**Table of formation energy, shear modulus, volume per atom and bulk modulus for crystals of four elements**

PET-OMAD-S calculations in UPET supply the formation energy, shear modulus, volume per atom and bulk modulus for the 10 crystals of four elements of this table.

```
crystal     structure  formation energy (eV/atom)  shear modulus (GPa)  volume per atom (Å³)  bulk modulus (GPa)
Zn2Sn2SbP3         C2                     -0.1174                 31.2                24.131               62.32
AlIn3SbAs3       Pmm2                     -0.1935                 25.8                28.347               53.16
GeSn3Se2S6       C2/m                     -0.3617                 26.7                22.696               40.65
LaRu3SiSb       P-6m2                     -0.4137                 68.0                18.013              161.64
BaCaAu2Si2       Pmm2                     -0.6223                 26.2                23.985               63.25
ScGaInN3        P-3m1                     -0.6718                102.7                11.040              189.30
TaWMoN3          P3m1                     -0.7337                147.3                10.220              336.22
BaSrPd4Sb4       C2/m                     -0.7860                 22.2                23.673               72.33
Mg2CdHgSe4       Pmm2                     -0.7908                 13.1                27.267               47.99
ZrTiCN         P4/mmm                     -1.4435                159.6                10.979              234.48
```

Where the volume per atom is larger, the shear modulus is usually lower. Zn2Sn2SbP3 has a larger volume per atom than BaSrPd4Sb4 (24.131 Å³ against 23.673 Å³). Its shear modulus, at 31.2 GPa, is nevertheless higher than the 22.2 GPa of BaSrPd4Sb4. At 28.347 Å³, the volume per atom of AlIn3SbAs3 is the largest in the table. That of TaWMoN3, at 10.220 Å³, is the smallest. Averaged over the 3 crystals that contain nitrogen, the volume per atom is 10.746 Å³, against 24.016 Å³ for the rest.